## The work function and mean nearest-neighbour distance of films with (110) faces

For 9 films with (110) faces we compute the work function and mean nearest-neighbour distance with PBEsol, using the unnamed plane-wave code, and collect the results in the table below.

| crystal | crystal structure | film | work function (eV) | mean nearest-neighbour distance (Å) |
|---|---|---|---|---|
| V5S4(110) | I4/m | 6.3 Å | 3.67 | 2.3313 |
| LaBi2(110) | Cmce | 6.9 Å | 3.71 | 3.2168 |
| ZnPdRuPb(110) | P4mm | 11.4 Å | 4.47 | 2.6400 |
| Ta2CoRu(110) | P4/mmm | 8.5 Å | 4.51 | 2.5182 |
| Al3Ni2Au3(110) | P4mm | 4.6 Å | 4.72 | 2.5168 |
| MnFe2Co(110) | P4/mmm | 3.9 Å | 4.88 | 2.3523 |
| Cu5Au2(110) | – | 9 Å, Au at the surface | 4.91 | 2.5091 |
| Fe2NiRu(110) | P4/mmm | 6.3 Å | 5.07 | 2.4301 |
| AuPd(110) | P4/mmm | 10.0 Å | 5.46 | 2.7877 |

Knowing the mean nearest-neighbour distance of a crystal in this table tells little about its work function. A near match in mean nearest-neighbour distance between V5S4(110) (2.3313 Å) and MnFe2Co(110) (2.3523 Å) does not carry over to the work function, which is 3.67 eV for the one and 4.88 eV for the other. For the mean nearest-neighbour distance, LaBi2(110) marks the upper end of the table at 3.2168 Å, and V5S4(110) marks the lower end at 2.3313 Å.